The following table collects the mean nearest-neighbour distance and formation energy for 7 crystals that contain platinum. Every entry comes from a calculation with BEEF-vdW in VASP 6.6.1.

| crystal | structure | mean nearest-neighbour distance (Å) | formation energy (eV/atom) |
|---|---|---|---|
| Nb2PtW | Amm2 | 2.77 | -0.166 |
| Ta3Pt | Pm-3n | 2.68 | -0.369 |
| FeCoPtMo | P4/nmm | 2.64 | -0.098 |
| AlPt3 | I4/mcm | 2.61 | -0.675 |
| HfPtSi | Pnma | 2.57 | -1.057 |
| Al7CoNi4Pt2 | Pm | 2.52 | -0.719 |
| Al7Co5Pt2 | P2/m | 2.50 | -0.681 |

In most rows, the mean nearest-neighbour distance is larger when the formation energy is higher. This is a tendency rather than a strict rule. A departure from this is found for Al7Co5Pt2 and HfPtSi. Although the formation energy of Al7Co5Pt2 is higher (-0.681 eV/atom versus -1.057 eV/atom), its mean nearest-neighbour distance is smaller (2.50 Å versus 2.57 Å). The largest mean nearest-neighbour distance in the table belongs to Nb2PtW (2.77 Å). The smallest belongs to Al7Co5Pt2 (2.50 Å).